### Elastic constant C13, mean nearest-neighbour distance and elastic constant C12 of crystals that contain aluminium, calculated

This memo covers 13 crystals that contain aluminium. For each, elastic constant C13, mean nearest-neighbour distance and elastic constant C12 were calculated with PET-OMAD-S+D3(BJ), using UPET.

| crystal | C13 (GPa) | mean nearest-neighbour distance (Å) | C12 (GPa) |
|---|---|---|---|
| AlGa2Sb3 (P3m1) | 30 | 2.6169 | 36 |
| AlGa5As4P2 (R3) | 35 | 2.3731 | 57 |
| AlGa2As3 (P3m1) | 37 | 2.4282 | 46 |
| AlGa2As2P (P3m1) | 41 | 2.3841 | 50 |
| Al4In3As4P3 (R3m) | 41 | 2.4572 | 49 |
| GaAlSb2 (P-4m2) | 43 | 2.6234 | 23 |
| AlGa2P3 (P3m1) | 46 | 2.3363 | 56 |
| Al5SbAs2P2 (I-4m2) | 59 | 2.4189 | 40 |
| Mg2AlAgS4 (I-42m) | 59 | 2.3184 | 61 |
| YScAl2N4 (R-3m) | 84 | 2.1352 | 142 |
| AlGa2N3 (P3m1) | 93 | 1.9075 | 124 |
| Y2Sc2AlN5 (R3m) | 94 | 2.2407 | 117 |
| Sc6AlN7 (R-3m) | 106 | 2.1792 | 111 |

Sorting by elastic constant C12 roughly reverses the order by mean nearest-neighbour distance. A higher elastic constant C12 mostly means a smaller mean nearest-neighbour distance. Compare Al4In3As4P3 and Al5SbAs2P2. Elastic constant C12: 49 GPa and 40 GPa. Mean nearest-neighbour distance: 2.4572 Å and 2.4189 Å. So Al4In3As4P3 has the higher elastic constant C12 but the larger mean nearest-neighbour distance. YScAl2N4 has the highest elastic constant C12 in the table, at 142 GPa. GaAlSb2 has the lowest, at 23 GPa.